### Table of density and volume per atom for crystals of space group Imma

For 15 crystals of space group Imma I computed the density and volume per atom using PBEsol as implemented in GPAW 26.7.0. The values are collected below. Mean atomic masses follow from the formulas and are given here only for comparison.

\begin{tabular}{lrrr}
\hline
crystal & density (g/cm³) & mean atomic mass (u) & volume per atom (Å³) \\
\hline
InAu & 12.70 & 155.89 & 20.4 \\
SrPdPt & 11.00 & 129.71 & 19.6 \\
ZrNbW & 10.85 & 122.66 & 18.8 \\
YAlIr & 9.53 & 102.70 & 17.9 \\
InCu & 8.66 & 89.18 & 17.1 \\
FeCo & 8.63 & 57.39 & 11.0 \\
Sn & 7.39 & 118.71 & 26.7 \\
WSnTe4 & 7.31 & 135.49 & 30.8 \\
ZrHfSi2S2 & 6.58 & 65.00 & 16.4 \\
In2AsP & 6.52 & 83.88 & 21.4 \\
Mg2HfO4 & 5.88 & 41.59 & 11.7 \\
Ge4Se3S & 5.59 & 69.94 & 20.8 \\
SrZrO3 & 5.51 & 45.37 & 13.7 \\
LiVGaS4 & 3.38 & 36.55 & 18.0 \\
MgH2 & 0.88 & 8.77 & 16.6 \\
\hline
\end{tabular}

The largest volume per atom here belongs to WSnTe4, at 30.8 Å³. At the other end is FeCo, with 11.0 Å³. I see the volume per atom and the mean atomic mass rising together in most cases: a crystal with a larger volume per atom usually has a higher mean atomic mass.

Compare In2AsP with ZrNbW: the first has the larger volume per atom (21.4 Å³ against 18.8 Å³) and still the lower mean atomic mass (83.88 u against 122.66 u). Another case that does not fit is LiVGaS4 compared with ZrHfSi2S2. The volume per atom of LiVGaS4 is larger (18.0 Å³ for LiVGaS4, 16.4 Å³ for ZrHfSi2S2), while its mean atomic mass is lower (36.55 u for LiVGaS4, 65.00 u for ZrHfSi2S2). A similar volume per atom does not mean a similar mean atomic mass here: InAu has 20.4 Å³ and 155.89 u, Ge4Se3S has 20.8 Å³ and 69.94 u.